### Results for crystals that contain indium: volume per atom and elastic constant C44

For 8 crystals that contain indium, the table shows the volume per atom and elastic constant C44. These were obtained from LDA calculations in Quantum ESPRESSO.

```
crystal	structure	volume per atom (Å³)	C44 (GPa)
InBN2	P-4m2	9.6	127
AlInO3	P6_3/mmc	10.6	121
ScInN2	P4/mmm	11.6	134
LiIn2Rh	Heusler	15.9	77
InP	zinc blende	24.7	46
In3AsP2	I-4m2	25.5	42
Al2InSb3	I-4m2	30.0	35
InSb	zinc blende	33.5	29
```

Of all crystals in the table, ScInN2 has the highest elastic constant C44, at 134 GPa. The lowest elastic constant C44 belongs to InSb, at 29 GPa. As a tendency, the volume per atom is smaller in crystals whose elastic constant C44 is higher. This does not hold for every pair. Compare ScInN2 with InBN2. The elastic constant C44 is higher for ScInN2 (134 GPa) than for InBN2 (127 GPa). Still, the volume per atom of ScInN2 is larger, at 11.6 Å³ against 9.6 Å³.